Calculated formation energy, minimum direct gap and effective electron mass for crystals of space group I4/m that contain oxygen

This table gives 10 crystals of space group I4/m that contain oxygen with their formation energy, minimum direct gap and effective electron mass, calculated in SIESTA with PBEsol. Mean atomic mass is taken from the formula alone.

```
crystal,formation energy (eV/atom),mean atomic mass (u),minimum direct gap (eV),electron mass (mₑ)
ZnAl2GeO6,-1.61,29,0.67,0.3
TaPb2BiO6,-1.83,90,1.93,0.4
Sc2ZnGeO6,-2.38,32,2.01,1.6
Mg2ZrSnO6,-2.39,35,2.15,0.3
Ba2WPbO6,-2.50,76,2.01,0.6
Ca2TaBiO6,-2.61,57,2.50,0.6
Ba2ZrPbO6,-2.68,67,2.03,0.4
Sr2TaBiO6,-2.70,66,2.65,0.5
Sr2HfSnO6,-2.99,57,4.09,0.4
Sr2ZrHfO6,-3.56,54,3.87,0.6
```

The highest formation energy belongs to ZnAl2GeO6 (-1.61 eV/atom), the lowest formation energy to Sr2ZrHfO6 (-3.56 eV/atom). Minimum direct gap tends to be smaller where formation energy is higher. Mg2ZrSnO6 and Ba2WPbO6 go against this: Mg2ZrSnO6 has the higher formation energy (-2.39 eV/atom against -2.50 eV/atom) but the larger minimum direct gap (2.15 eV against 2.01 eV). Formation energy averages -3.08 eV/atom over the 3 crystals that contain strontium and -2.29 eV/atom over the remaining ones.